### Calculated lattice parameter c, band gap and mean nearest-neighbour distance of crystals of space group P4/nmm that contain chlorine

The lattice parameter c, band gap and mean nearest-neighbour distance of 6 crystals of space group P4/nmm that contain chlorine follow, all computed in SIESTA with PBE.

| crystal | c (Å) | band gap (eV) | mean nearest-neighbour distance (Å) |
|---|---|---|---|
| ZrBrCl | 6.4345 | 0.000 | 2.79 |
| CrBrCl | 6.5022 | 0.000 | 2.80 |
| BaHCl | 7.2772 | 3.814 | 2.87 |
| CaClF | 6.8176 | 5.877 | 2.58 |
| BaClF | 7.2847 | 5.926 | 2.84 |
| SrClF | 7.0020 | 6.177 | 2.70 |

Sorting by lattice parameter c roughly sorts by band gap too: the larger the lattice parameter c, the larger the band gap, on the whole. Compare BaHCl with CaClF: the lattice parameter c of BaHCl is larger at 7.2772 Å (against 6.8176 Å), but its band gap of 3.814 eV is smaller than the 5.877 eV of CaClF.

The lattice parameter c is largest for BaClF, at 7.2847 Å, and smallest for ZrBrCl, at 6.4345 Å. Down one group, the lattice parameter c rises at each step: CaClF 6.8176 Å, SrClF 7.0020 Å, BaClF 7.2847 Å.